**Table of densities of states near the Fermi level for crystals that contain titanium**

The table lists the densities of states near the Fermi level of 8 crystals that contain titanium, calculated with HSEsol in the unnamed code. The mean atomic mass column was determined from the composition alone and did not depend on the calculations.

| crystal | structure | mean atomic mass (u) | DOS within 0.2 eV of the Fermi level (states/eV per atom) |
|---|---|---|---|
| TiTa2NbN4 | Pmm2 | 70 | 0.358 |
| Zr2TiMoN4 | P3m1 | 48 | 0.243 |
| Ti3Ir | Pm-3n | 84 | 0.810 |
| Ti2C | CdI2 type | 36 | 0.403 |
| TiSi2 | Cmcm | 35 | 0.187 |
| Ti2MoSi4Ge2 | C222 | 50 | 0.223 |
| TiW2CN2 | Cm | 76 | 0.046 |
| Ti2AlN | P6_3/mmc | 34 | 0.352 |

Among these crystals, the density of states near the Fermi level reached its maximum of 0.810 states/eV per atom for Ti3Ir and its minimum of 0.046 states/eV per atom for TiW2CN2. Within this table, the mean atomic mass could not be predicted from the density of states near the Fermi level. For TiTa2NbN4 and Ti2AlN, the density of states near the Fermi level was almost equal, 0.358 states/eV per atom versus 0.352 states/eV per atom, while the mean atomic mass was 70 u for TiTa2NbN4 and 34 u for Ti2AlN.

Not all of the crystals considered here are known to be accessible in practice, since some exist only on paper, and calculations of this kind do not settle the question.